### Defect formation energy and maximum gap near the Fermi level of sodium vacancies

Below are defect formation energy and maximum gap near the Fermi level for 17 sodium vacancies. Every value is a calculated result. The calculations used PBEsol and were run in GPAW 26.7.0.

| crystal | crystal structure | defect | defect formation energy (eV) | max. gap near the Fermi level (eV) |
|---|---|---|---|---|
| K4Na4AsPCl2 | Pm | Na vacancy (next to 3 Cl and 1 P), cell of 23 atoms | 0.47 | 0.31 |
| Na3AlGeSe | Ima2 | Na vacancy (6-fold site), cell of 23 atoms | 1.12 | 0.41 |
| Na2S | Pnma | Na vacancy (4-fold site), cell of 23 atoms | 1.13 | 2.22 |
| NaCoO2 | P6_3/mmc | Na vacancy, cell of 31 atoms | 1.58 | 0.70 |
| Na2Zn3Te4 | P-43m | Na vacancy (site 1 of 2), cell of 35 atoms | 1.65 | 0.87 |
| Na3AlP2 | Ibam | Na vacancy (6-fold site), cell of 23 atoms | 1.76 | 1.49 |
| NaS | P6_3/mmc | Na vacancy (site 1 of 2), +1% biaxial strain in the (0001) plane, cell of 31 atoms | 2.52 | 1.33 |
| NaH | rock salt | Na vacancy, cell of 53 atoms | 2.66 | 3.62 |
| NaBiSeS | R3m | Na vacancy, cell of 27 atoms | 2.92 | 1.26 |
| K3Na3B2S6 | P-1 | Na vacancy (8-fold site), cell of 27 atoms | 3.01 | 2.60 |
| NaSbO2 | C2/c | Na vacancy, cell of 31 atoms | 3.11 | 1.32 |
| Na2BrF | R-3m | Na vacancy, cell of 51 atoms | 3.32 | 3.19 |
| NaI | rock salt | Na vacancy, cell of 31 atoms | 3.65 | 3.65 |
| Na2SeO3 | P321 | Na vacancy (site 2 of 3), cell of 35 atoms | 4.06 | 4.00 |
| NaBH4 | P4_2/nmc | Na vacancy, cell of 23 atoms | 4.29 | 4.03 |
| Cs2NaCl3 | P-3m1 | Na vacancy, cell of 23 atoms | 4.77 | 4.74 |
| NaCl | rock salt | Na vacancy, cell of 31 atoms | 5.03 | 5.14 |

The maximum gap near the Fermi level is largest for the Na vacancy in NaCl (5.14 eV) and smallest for the Na vacancy in K4Na4AsPCl2 (0.31 eV). The maximum gap near the Fermi level and the defect formation energy mostly rise together. Where the maximum gap near the Fermi level is larger, the defect formation energy is usually higher too. Compare the Na vacancy in Na2S with the Na vacancy in NaBiSeS. The maximum gap near the Fermi level is 2.22 eV for the Na vacancy in Na2S and 1.26 eV for the Na vacancy in NaBiSeS, so it is larger for the Na vacancy in Na2S. The defect formation energy is 1.13 eV for the Na vacancy in Na2S and 2.92 eV for the Na vacancy in NaBiSeS, which is lower for the Na vacancy in Na2S. Another exception is the Na vacancy in NaH compared with the Na vacancy in NaSbO2. The Na vacancy in NaH has the larger maximum gap near the Fermi level, at 3.62 eV against 1.32 eV. Its defect formation energy is nonetheless lower, at 2.66 eV against 3.11 eV. The defects are neutral. Their energies refer to atoms exchanged with the pure elements.